For 10 crystals that contain niobium, the table gives the Drude plasma energy, shear modulus, density of states near the Fermi level and c-axis product of resistivity and mean free path obtained from r2SCAN calculations in the unnamed code.

| crystal | structure | Drude plasma energy (eV) | shear modulus (GPa) | DOS within 0.2 eV of the Fermi level (states/eV per atom) | c-axis product of resistivity and mean free path (×10⁻¹⁶ Ω m²) |
|---|---|---|---|---|---|
| Nb2CuRu | P4/mmm | 4.760 | 48.28 | 0.75 | 25.04 |
| NbAlC2 | P-6m2 | 2.140 | 133.20 | 0.12 | 53.89 |
| ZrNbSi2 | R-3m | 3.792 | 59.34 | 0.54 | 18.53 |
| ZrNbMoC2 | R3m | 3.940 | 129.87 | 0.27 | 19.26 |
| Nb2Si | CdI2 type | 5.141 | 45.52 | 0.48 | 15.99 |
| NbIr | P4/mmm | 7.868 | 110.23 | 0.77 | 6.31 |
| NbWSi4 | P4/mmm | 3.822 | 175.39 | 0.22 | 57.26 |
| Hf2NbC2N | P3m1 | 4.518 | 190.06 | 0.25 | 25.34 |
| HfNbB2 | R-3m | 6.218 | 124.18 | 0.35 | 9.74 |
| NbMo2 | CdI2 type | 7.959 | 97.49 | 0.51 | 6.96 |

The shear modulus and the density of states near the Fermi level tend to move in opposite directions: crystals with a higher shear modulus mostly show a lower density of states near the Fermi level. The tendency does not hold for NbIr and Nb2Si. Of the two, NbIr has the higher shear modulus (110.23 GPa against 45.52 GPa), while its density of states near the Fermi level is higher: 0.77 states/eV per atom against 0.48 states/eV per atom. Another exception is Hf2NbC2N compared with NbAlC2. Although the shear modulus of Hf2NbC2N is higher (190.06 GPa versus 133.20 GPa), its density of states near the Fermi level (0.25 states/eV per atom) is higher than that of NbAlC2 (0.12 states/eV per atom). At 190.06 GPa, the shear modulus of Hf2NbC2N is the highest in the set. That of Nb2Si, 45.52 GPa, is the lowest. The 3 crystals that contain carbon have a mean shear modulus of 151.04 GPa, the others one of 94.35 GPa.